# Films that contain cobalt and their mean nearest-neighbour distance and surface energy

The table lists the mean nearest-neighbour distance and surface energy of 9 films that contain cobalt, calculated with PET-OMat-S in UPET.

```
crystal         crystal structure    film  mean nearest-neighbour distance (Å)  surface energy (J/m²)
CdCoIrSi(110)                P4mm   6.0 Å                                 2.49                  1.469
CoPtSi4(11-20)               R-3m   7.8 Å                                 2.32                  1.292
LaCo2P2(101)               I4/mmm  10.6 Å                                 2.34                  1.187
FeCo2(001)                 I4/mmm   5.3 Å                                 2.49                  2.687
CoCuSi2(010)               Pmn2_1  10.4 Å                                 2.32                  1.580
MnAl2Co(110)               P4/mmm   5.9 Å                                 2.46                  1.905
CoPdO2(11-20)                R-3m   5.7 Å                                 1.92                  1.277
CoNi(11-20)                  R-3m   4.9 Å                                 2.38                  2.439
CoAuGe2(100)               Pmn2_1   3.6 Å                                 2.31                  0.729
```

On the whole, the mean nearest-neighbour distance and the surface energy rise together, with a larger mean nearest-neighbour distance mostly matching a higher surface energy. CdCoIrSi(110) and CoNi(11-20) run against this tendency. CdCoIrSi(110) has the larger mean nearest-neighbour distance of the two (2.49 Å against 2.38 Å), yet its surface energy is lower (1.469 J/m² against 2.439 J/m²). A similar mean nearest-neighbour distance does not guarantee a similar surface energy. CoCuSi2(010) and CoAuGe2(100) have a mean nearest-neighbour distance of 2.32 Å and 2.31 Å but a surface energy of 1.580 J/m² and 0.729 J/m².